## Crystals that contain gallium: volume per atom and density

Listed below are 20 crystals that contain gallium with their volume per atom and density, as obtained from PBEsol calculations in the unnamed code. The mean atomic mass listed in the table follows from the formula of each crystal rather than from the computed results.

```
crystal             mean atomic mass (u)  volume per atom (Å³)  density (g/cm³)
MgBe9Ga2 (P-62m)                   20.41                11.069              3.1
Ga3AlN4 (Cm)                       36.52                11.146              5.4
BaZrGa2O6 (P4/mmm)                 46.40                11.225              6.9
Lu2AlGaO6 (Cm)                     54.26                12.038              7.5
Ba2GaFe3O8 (P3)                    45.71                16.002              4.7
GaInP2 (P4/mmm)                    61.62                18.545              5.5
Ga5As2P2N (R3m)                    57.44                19.295              4.9
GaMo4Se8 (F-43m)                   83.48                19.927              7.0
Al5GaP6 (Cm)                       32.54                20.412              2.6
LiLaGa3In3 (P-4m2)                 87.43                21.468              6.8
Ga5As3P2 (R3m)                     63.53                21.605              4.9
GaIn (R-3m)                        92.27                22.031              7.0
Al2Ga3InAs6 (C222)                 68.96                23.572              4.9
Al3Ga2InAs6 (Cm)                   65.40                23.596              4.6
Ga3InAs4 (P-43m)                   77.96                23.974              5.4
Ga2Se3 (Imm2)                      75.27                24.425              5.1
AlGaInAs3 (P6_3mc)                 72.72                24.484              4.9
Ga3SbAs2 (Imm2)                    80.13                24.515              5.4
Ga2SbAs (P-4m2)                    84.03                25.542              5.5
MgGa2TeSe3 (P1)                    75.47                26.598              4.7
```

For most crystals in the table, a larger volume per atom is accompanied by a higher mean atomic mass. One deviation is found for AlGaInAs3 and LiLaGa3In3. The volume per atom is 24.484 Å³ for AlGaInAs3 and 21.468 Å³ for LiLaGa3In3, while the mean atomic mass is 72.72 u and 87.43 u, so the mean atomic mass of AlGaInAs3 is lower despite its larger volume per atom. A further exception is found for Al3Ga2InAs6 and GaMo4Se8: the volume per atom of Al3Ga2InAs6 is larger (23.596 Å³ against 19.927 Å³), yet its mean atomic mass is lower (65.40 u against 83.48 u). The volume per atom ranges from 11.069 Å³ for MgBe9Ga2 to 26.598 Å³ for MgGa2TeSe3.